# Calculated entropy at 298 K, longitudinal speed of sound, shear modulus and Poisson's ratio of crystals of three elements

For 14 crystals of three elements, the table gives the entropy at 298 K, longitudinal speed of sound, shear modulus and Poisson's ratio as calculated with PBEsol in VASP.

```
crystal      structure  entropy at 298 K (J/(K·mol of atoms))  longitudinal speed of sound (km/s)  shear modulus (GPa)  Poisson's ratio
NaReO4          I4_1/a                                  25.86                                2.93                   13             0.30
KZnSb         P6_3/mmc                                  43.77                                3.64                   20             0.22
NbCu3Te4         P-43m                                  38.88                                3.22                   24             0.23
Sc3AuRh2         P-3m1                                  38.01                                4.71                   41             0.37
La4As3P          Pm-3m                                  37.44                                4.66                   43             0.25
Ca2FeH6          Fm-3m                                  10.70                                6.69                   47             0.20
Ga3As2N          I-4m2                                  29.16                                5.23                   48             0.27
LuPtSb    half-Heusler                                  40.24                                3.95                   55             0.29
CaCu2Si2          Fmmm                                  28.00                                6.21                   59             0.26
PtIrSi    half-Heusler                                  29.44                                5.03                   99             0.33
Y2MgB6            R-3m                                  14.54                                8.83                  136             0.17
AlBO3             R-3c                                   9.39                               10.66                  143             0.23
Mo3PC2             R32                                  16.53                                8.22                  186             0.25
B2PN              P3m1                                   8.14                               12.23                  191             0.17
```

The shear modulus and the longitudinal speed of sound mostly rise together: crystals with a higher shear modulus usually show a higher longitudinal speed of sound. Compare PtIrSi and Ca2FeH6: the first has the higher shear modulus, 99 GPa against 47 GPa, but its longitudinal speed of sound is lower, 5.03 km/s against 6.69 km/s. Of the crystals in the table, B2PN has the highest longitudinal speed of sound, 12.23 km/s, and NaReO4 the lowest longitudinal speed of sound, 2.93 km/s. The 3 crystals that contain boron have a mean longitudinal speed of sound of 10.57 km/s, the others one of 4.95 km/s.